This table gathers lattice parameter a and density for 6 crystals of space group Pm-3m. All of them came from revPBE calculations run in VASP.

| crystal | a (Å) | density (g/cm³) |
|---|---|---|
| ZrHf3N4 | 4.57 | 11.9 |
| Hf3TiN4 | 4.50 | 11.7 |
| Ti3InC | 4.27 | 5.8 |
| GaAl3N4 | 4.14 | 4.8 |
| Mg3VO4 | 4.30 | 3.9 |
| VBe3O4 | 3.94 | 3.8 |

- The lattice parameter a ranged from 3.94 Å for VBe3O4 to 4.57 Å for ZrHf3N4.
- Crystals with a larger lattice parameter a mostly had a higher density as well.
- A counterexample came from Mg3VO4 and Ti3InC: with 4.30 Å the lattice parameter a of Mg3VO4 was larger than the 4.27 Å of Ti3InC, but its density of 3.9 g/cm³ was lower than 5.8 g/cm³.
- For the 3 crystals that contain nitrogen, the average lattice parameter a was 4.40 Å. The remaining crystals averaged 4.17 Å.